The table lists volume per atom and density for 11 crystals of space group Pnma, calculated with MACE-MPA-0 in MACE. The mean atomic mass is fixed by the formula and is not a result of the runs.

<table>
<tr><th>crystal</th><th>volume per atom (Å³)</th><th>mean atomic mass (u)</th><th>density (g/cm³)</th></tr>
<tr><td>TaGe2</td><td>16.9</td><td>109</td><td>10.68</td></tr>
<tr><td>Bi2Se3</td><td>30.1</td><td>131</td><td>7.23</td></tr>
<tr><td>ZrAs2</td><td>19.1</td><td>80</td><td>6.97</td></tr>
<tr><td>Ba2CdTe3</td><td>38.8</td><td>128</td><td>5.49</td></tr>
<tr><td>Sr2Ge</td><td>33.6</td><td>83</td><td>4.08</td></tr>
<tr><td>SnSO5</td><td>15.9</td><td>33</td><td>3.45</td></tr>
<tr><td>CaZrS3</td><td>22.2</td><td>45</td><td>3.41</td></tr>
<tr><td>NaMnPO4</td><td>12.5</td><td>25</td><td>3.28</td></tr>
<tr><td>NaMgF3</td><td>11.8</td><td>21</td><td>2.93</td></tr>
<tr><td>MgSO4</td><td>11.7</td><td>20</td><td>2.84</td></tr>
<tr><td>CaLiN</td><td>14.2</td><td>20</td><td>2.37</td></tr>
</table>

The volume per atom of Ba2CdTe3, 38.8 Å³, is the largest in the table. That of MgSO4, 11.7 Å³, is the smallest. Crystals with a larger volume per atom mostly have a higher mean atomic mass, with some exceptions.

Compare CaZrS3 and TaGe2. CaZrS3 has a larger volume per atom (22.2 Å³ vs 16.9 Å³), but its mean atomic mass is lower: 45 u vs 109 u. Volume per atom averages 13.4 Å³ over the 3 crystals that contain oxygen and 23.3 Å³ over the remaining ones.